### Ionisation energy and band gap of films with (110) faces

This table covers 6 films with (110) faces. Their ionisation energy and band gap were calculated with PBE using SIESTA 5.4.2. Structural relaxation preceded these calculations and was done with PBEsol.

| crystal | crystal structure | film | ionisation energy (eV) | band gap (eV) |
|---|---|---|---|---|
| VCrO4(110) | Cmcm | 4.6 Å | 6.6 | 0.417 |
| BN(110) | zinc blende | 6.4 Å | 6.5 | 2.206 |
| ZrHfO4(110) | I4_1/a | 3.6 Å | 6.0 | 3.679 |
| InN(110) | zinc blende | 14.1 Å | 5.0 | 0.382 |
| CsKMnH6(110) | F-43m | 9.0 Å | 4.9 | 1.889 |
| NaLaS2(110) | I4_1/amd | 8.1 Å | 4.5 | 2.376 |

The band gap ranges from 0.382 eV for InN(110) to 3.679 eV for ZrHfO4(110). In this set, the band gap does not follow the ionisation energy in any recognizable way.